Calculations with UPET 0.3.1 at the PET-MAD-S 1.6 level furnish the Young's modulus, Poisson's ratio and mean nearest-neighbour distance of the 15 crystals of space group Imm2 collected in the following table.

```
crystal     Young's modulus (GPa)  Poisson's ratio  mean nearest-neighbour distance (Å)
BaSrBi                      42.50             0.21                                 3.51
GaIn2BiSb2                  56.18             0.27                                 2.78
Zn3Hg2SeS4                  57.99             0.35                                 2.40
GaIn2Sb3                    59.66             0.27                                 2.72
Cu2SiTe3                    63.29             0.31                                 2.54
Al4Cu4Se7S                  76.82             0.32                                 2.36
Ga2InSbAs2                  78.18             0.26                                 2.52
AlGa2Sb2As                  83.16             0.25                                 2.57
Si3GeSn2                    91.58             0.26                                 2.50
Al5As4P                    103.62             0.25                                 2.43
BaGe6N8                    187.94             0.24                                 1.89
TiTaS2                     226.73             0.26                                 2.49
Ti2Mo2CN                   239.13             0.31                                 2.04
ScAlGaN3                   361.45             0.24                                 2.06
HfTi4CN4                   387.86             0.24                                 2.13
```

- Taken as a whole, the table shows the Young's modulus decreasing as the mean nearest-neighbour distance increases, albeit not in every case.
- Compare AlGa2Sb2As with Zn3Hg2SeS4: the mean nearest-neighbour distance is larger for AlGa2Sb2As (2.57 Å, against 2.40 Å), whereas the Young's modulus is higher (83.16 GPa, against 57.99 GPa).
- Likewise, Si3GeSn2 has a larger mean nearest-neighbour distance than Al4Cu4Se7S (2.50 Å and 2.36 Å respectively), but the Young's modulus of Si3GeSn2, at 91.58 GPa, is higher than that of Al4Cu4Se7S, at 76.82 GPa.
- With mean nearest-neighbour distances of 2.52 Å and 2.49 Å, Ga2InSbAs2 and TiTaS2 are hardly distinguishable in this respect, yet the Young's modulus is 78.18 GPa for the one and 226.73 GPa for the other.
- At 3.51 Å, the mean nearest-neighbour distance of BaSrBi is the largest in the table, whereas that of BaGe6N8, at 1.89 Å, is the smallest.